### Computed electron affinity, ionisation energy and band gap of selected films that contain sulfur

The table below lists the electron affinity, ionisation energy and band gap of 14 films that contain sulfur. All values were calculated with PBEsol in SIESTA. We did not relax the structures again. They had already been relaxed with PBE.

```
crystal         crystal structure    film  electron affinity (eV)  ionisation energy (eV)  band gap (eV)
RbLuSO(11-20)                 R3m   5.5 Å                    1.80                    3.87           2.07
CsGaS2(001)                  C2/c   8.3 Å                    2.25                    4.97           2.72
Pb3Se2S(11-20)              P-3m1   4.3 Å                    3.11                    4.75           1.65
LaAgSO(100)                P4/nmm   4.1 Å                    3.11                    4.69           1.58
KLi2PS4(100)                I-42m  13.0 Å                    3.21                    5.67           2.46
ZnCdSeS(11-20)               P3m1   4.1 Å                    3.44                    6.24           2.80
AlCuS2(110)                 I-42d   7.5 Å                    3.71                    5.54           1.82
Ag2GeS3(010)               Cmc2_1   3.5 Å                    3.75                    5.42           1.67
CdS(11-20)               wurtzite   6.3 Å                    3.97                    6.13           2.16
Ga2S3(010)                     Cc   9.8 Å                    4.28                    6.09           1.81
Ge4Se5S3(100)                  C2   5.1 Å                    4.37                    5.62           1.25
ZrTiS4(010)                P2_1/m   3.7 Å                    4.80                    6.16           1.36
HfTiS4(010)                    Pc  17.9 Å                    5.35                    5.78           0.44
CdSnS3(11-20)                 R-3  13.2 Å                    5.55                    6.35           0.80
```

Of all entries, CdSnS3(11-20) shows the largest electron affinity, at 5.55 eV, while RbLuSO(11-20) shows the smallest electron affinity, at 1.80 eV. Looking down the table, one sees that the ionisation energy mostly follows the electron affinity: crystals with a larger electron affinity usually have a higher ionisation energy. A comparison of Ge4Se5S3(100) with ZnCdSeS(11-20) runs against this tendency: Ge4Se5S3(100) has a larger electron affinity (4.37 eV against 3.44 eV), and yet its ionisation energy, 5.62 eV, is lower than the 6.24 eV of ZnCdSeS(11-20).